### Computed values of band gap, density and volume per atom for crystals of space group R3m that contain oxygen

For 7 crystals of space group R3m that contain oxygen, the table gives the band gap, density and volume per atom as calculated with revPBE in SIESTA 5.4.2. Only the mean atomic mass comes from the formula. It is not an outcome of the calculations.

```
crystal    mean atomic mass (u)  band gap (eV)  density (g/cm³)  volume per atom (Å³)
BaSrTi2O6                 41.67           2.48             5.24                  13.2
ZnCuO2                    40.23           0.00             5.41                  12.3
NaNbO3                    32.78           2.29             4.18                  13.0
HfSi3O8                   32.56           4.85             2.65                  20.4
ZrSi3O8                   25.29           4.89             2.04                  20.6
Si3GeO8                   23.74           4.43             2.11                  18.7
TiSi3O8                   21.68           4.12             1.86                  19.3
```

Crystals with a larger volume per atom tend to have a larger band gap as well, though not without exception. TiSi3O8 and Si3GeO8 depart from this pattern. The volume per atom is larger for TiSi3O8 (19.3 Å³) than for Si3GeO8 (18.7 Å³), yet the band gap of TiSi3O8, at 4.12 eV, is smaller than the 4.43 eV found for Si3GeO8.